# Bulk modulus, mean nearest-neighbour distance, longitudinal speed of sound and elastic constant C11 across crystals of space group F-43m

The table below collects the bulk modulus, mean nearest-neighbour distance, longitudinal speed of sound and elastic constant C11 for 8 crystals of space group F-43m, computed with PET-OMat-S in UPET 0.3.1.

| crystal | bulk modulus (GPa) | mean nearest-neighbour distance (Å) | longitudinal speed of sound (km/s) | C11 (GPa) |
|---|---|---|---|---|
| Fe2CoGe | 199.43 | 2.4749 | 6.0 | 264 |
| NbNiCu2 | 169.54 | 2.5791 | 4.8 | 247 |
| HfNi4Sn | 163.38 | 2.5753 | 4.7 | 217 |
| Fe2CoSn | 142.66 | 2.5855 | 5.1 | 190 |
| Ni4GeS8 | 58.95 | 2.2873 | 4.5 | 91 |
| RbKLiInCl6 | 21.76 | 2.7658 | 3.6 | 33 |
| K2InTl | 13.30 | 3.5648 | 1.9 | 19 |
| CsRbSnI6 | 9.59 | 3.2036 | 1.9 | 13 |

Sort the crystals by bulk modulus and by elastic constant C11, and you get exactly the same order, with no exceptions.